Calculated longitudinal speed of sound and Debye temperature of crystals of space group C2/m

Calculations with PET-OMat-S in UPET gave the longitudinal speed of sound and Debye temperature of 12 crystals of space group C2/m, which are collected in this table.

| crystal | longitudinal speed of sound (km/s) | elastic Debye temperature (K) |
|---|---|---|
| RbKLa2Te4 | 3.010 | 164.49 |
| Sn6Te3Se2S | 3.463 | 195.71 |
| TaAg5 | 3.618 | 208.72 |
| Ge4Sn3Se7 | 3.787 | 253.55 |
| CoNi2Pt | 4.912 | 393.97 |
| Mn3Ga2Fe3 | 5.281 | 400.40 |
| Al5Ni | 6.382 | 428.67 |
| YAlIn2N4 | 6.417 | 516.30 |
| Nb4CrN5 | 7.021 | 539.08 |
| TaNb2C3 | 6.854 | 544.14 |
| ZrTi2Mo2N5 | 7.325 | 546.28 |
| Ti3V3C2N4 | 9.036 | 806.09 |

Crystals with a higher longitudinal speed of sound mostly had a higher Debye temperature as well. The tendency did not hold for Nb4CrN5 and TaNb2C3. Nb4CrN5 had a longitudinal speed of sound of 7.021 km/s and a Debye temperature of 539.08 K, while TaNb2C3 had 6.854 km/s and 544.14 K, so the higher longitudinal speed of sound came with the lower Debye temperature. A mean longitudinal speed of sound of 7.450 km/s was found for the 4 crystals that contain nitrogen, compared with 4.663 km/s for the remaining ones.